This entry collects mean nearest-neighbour distance, density and formation energy of 12 crystals of space group P3m1, each obtained with LDA in SIESTA 5.4.2.

| crystal | mean nearest-neighbour distance (Å) | density (g/cm³) | formation energy (eV/atom) |
|---|---|---|---|
| Mg4As2S | 2.4609 | 2.496 | -0.60 |
| SiGe3C2 | 2.0126 | 5.005 | 0.38 |
| Ga4Sb2AsP | 2.4785 | 5.303 | -0.17 |
| Ag2ICl | 2.5823 | 5.553 | -0.43 |
| Ga3InTe4 | 2.6013 | 5.691 | -0.28 |
| Zn3CdTe2Se2 | 2.5282 | 5.704 | -0.35 |
| CdPbSeS | 2.6125 | 5.796 | -0.45 |
| Cu2AuCl3 | 2.2254 | 6.364 | -0.43 |
| Ga5SbTe7Se2 | 2.7712 | 6.625 | -0.21 |
| HfPbSeC | 2.3306 | 9.199 | 0.06 |
| TaBrN | 2.2418 | 9.273 | -0.94 |
| W2TeSe3 | 2.5667 | 9.719 | -0.41 |

The density and the mean nearest-neighbour distance show no clear relation in this table. The mean nearest-neighbour distance of Ga5SbTe7Se2, 2.7712 Å, is the largest mean nearest-neighbour distance listed, while that of SiGe3C2, 2.0126 Å, is the smallest mean nearest-neighbour distance. Measured volumes are usually slightly larger than those from LDA, so the calculated densities come out slightly high.